Formation energy, lattice parameter c and band gap across crystals of space group P-4m2 that contain arsenic

For 6 crystals of space group P-4m2 that contain arsenic, I ran PBE+D3(BJ) calculations in VASP 6.6.1 and collected the formation energy, lattice parameter c and band gap in the table below.

```
crystal	formation energy (eV/atom)	c (Å)	band gap (eV)
B2AsN	0.0448	4.28	0.000
GaInAs2	-0.2197	5.93	0.000
GaAlAs2	-0.3583	5.67	1.069
Al2SbAs	-0.2129	5.91	0.707
Al2AsP	-0.4903	5.56	1.203
InTlAs2	0.0143	6.19	0.000
```

- Al2AsP sits at the low end with a formation energy of −0.4903 eV/atom, and B2AsN at the high end with 0.0448 eV/atom.
- The formation energy and the band gap tend to move in opposite directions in this table.
- Compare Al2SbAs with GaInAs2: at −0.2129 eV/atom against −0.2197 eV/atom, the formation energy of Al2SbAs is higher, while its band gap of 0.707 eV is larger than the 0.000 eV of GaInAs2.
- For the 3 crystals that contain aluminium, the mean formation energy comes to −0.3538 eV/atom, compared with −0.0535 eV/atom for all other entries.